Computed values for point defects in crystals that contain iridium: defect formation energy, density of states near the Fermi level and maximum shift of a host atom

Below, the defect formation energy, density of states near the Fermi level and maximum shift of a host atom of 7 point defects in crystals that contain iridium are shown. These values were obtained from r2SCAN calculations in VASP 6.6.1.

```
crystal	crystal structure	defect	defect formation energy (eV)	DOS within 0.4 eV of the Fermi level (states/eV per atom)	max. shift of a host atom (Å)
TiIrSi2	P2_1/m	Ti vacancy, cell of 31 atoms	1.22	0.5	0.482
YIr2	cubic Laves	Ir-on-Y antisite, cell of 24 atoms	1.15	0.8	0.241
Ti3Ir	Pm-3n	Ir-on-Ti antisite, cell of 32 atoms	-2.44	1.1	0.045
Zr2Ir	I4/mcm	Ir interstitial, cell of 25 atoms	2.26	0.9	0.387
HfIr3	Cu3Au type	O interstitial, cell of 33 atoms	0.44	0.6	0.145
AlIr3	Cu3Au type	Ir-on-Al antisite, cell of 32 atoms	-0.69	0.8	0.011
AlIr	R-3m	Al vacancy, cell of 31 atoms	2.14	0.5	0.076
```

Of all entries, the defect formation energy of the Ir interstitial in Zr2Ir is highest (2.26 eV). That of the Ir-on-Ti antisite in Ti3Ir is lowest (-2.44 eV). In most cases, a higher defect formation energy goes with a larger maximum shift of a host atom. Exceptions may occur. The Al vacancy in AlIr is an exception. Its defect formation energy is higher than that of the Ir-on-Y antisite in YIr2 (2.14 eV against 1.15 eV). Yet its maximum shift of a host atom, 0.076 Å, is smaller than that of the Ir-on-Y antisite in YIr2, 0.241 Å.